Computed values of band gap and mean nearest-neighbour distance for crystals that contain bromine

For 8 crystals that contain bromine, the table gives the band gap and mean nearest-neighbour distance as calculated with r2SCAN+D3(BJ)-ATM in the unnamed code. Only the mean atomic mass comes from the formula. It is not an outcome of the calculations.

```
crystal           band gap (eV)  mean nearest-neighbour distance (Å)  mean atomic mass (u)
TaPBr8 (P2/m)               0.4                               2.4819                  85.1
TiBr2F2 (Cmmm)              0.8                               2.1206                  49.1
Ti3Br5ClF6 (C2)             0.9                               2.1088                  46.2
Nb2Br3Cl5 (P1)              1.1                               2.4367                  60.3
Cs2SeBr6 (Fm-3m)            2.0                               2.8628                  91.6
RuC3Br2O3 (C2/m)            2.6                               1.5394                  38.3
CaCdBr4 (P2/m)              3.7                               2.8151                  78.7
NaBr (rock salt)            5.1                               2.9511                  51.4
```

With 2.9511 Å, NaBr has the largest mean nearest-neighbour distance of all, while the mean nearest-neighbour distance of RuC3Br2O3, 1.5394 Å, is the smallest in the table. A larger mean nearest-neighbour distance is, for the most part, accompanied by a higher mean atomic mass. NaBr and TaPBr8 go against this tendency: NaBr has the larger mean nearest-neighbour distance of the two (2.9511 Å against 2.4819 Å), yet its mean atomic mass, 51.4 u, is lower than that of TaPBr8, 85.1 u. A nearly equal mean nearest-neighbour distance, 2.4819 Å for TaPBr8 and 2.4367 Å for Nb2Br3Cl5, does not mean a similar mean atomic mass. The values are 85.1 u and 60.3 u.